Crystals of space group P-6 that contain phosphorus: maximum atomic spin moment and formation energy

For 15 crystals of space group P-6 that contain phosphorus we calculated maximum atomic spin moment and formation energy with PBE, using VASP, and collected the results in the table. The column for mean atomic mass is taken from the formula, not from the calculations.

```
crystal       mean atomic mass (u)  max. spin moment of an atom (μB)  formation energy (eV/atom)
Zn2Co9Ni3P7                     50                              0.00                       -0.49
Cr2Ni12P7                       49                              2.90                       -0.48
Zn2Co12Sb3P4                    63                              0.34                       -0.24
Mn3Pt3SbP2                     104                              3.63                       -0.25
Nb2Ni12P7                       53                              0.00                       -0.62
Ca5Ni9P7                        45                              0.00                       -0.79
La2Co12P7                       57                              0.84                       -0.74
Ti2Co12P7                       49                              0.79                       -0.73
Fe12As3P4                       54                              2.18                       -0.29
Y2Co3Ni9P7                      52                              0.14                       -0.77
Fe6As2P                         57                              2.28                       -0.20
Nb2Co12P7                       53                              0.90                       -0.66
Co3Ni11As4P3                    58                              0.00                       -0.32
Ti2Fe12P7                       47                              1.10                       -0.69
Zr2V3Fe9P7                      50                              2.01                       -0.71
```

- The highest formation energy in the table belongs to Fe6As2P, at -0.20 eV/atom. At the other end is Ca5Ni9P7, with -0.79 eV/atom.
- The mean atomic mass and the formation energy tend to rise together: a higher mean atomic mass usually comes with a higher formation energy.
- La2Co12P7 and Cr2Ni12P7 go against this. The mean atomic mass is 57 u for La2Co12P7 and 49 u for Cr2Ni12P7, while the formation energy is -0.74 eV/atom for La2Co12P7 and -0.48 eV/atom for Cr2Ni12P7, so La2Co12P7 has the lower formation energy despite its higher mean atomic mass.
- The mean atomic mass hardly differs between Fe12As3P4 and Nb2Co12P7, at 54 u and 53 u, while the formation energy is -0.29 eV/atom for Fe12As3P4 and -0.66 eV/atom for Nb2Co12P7.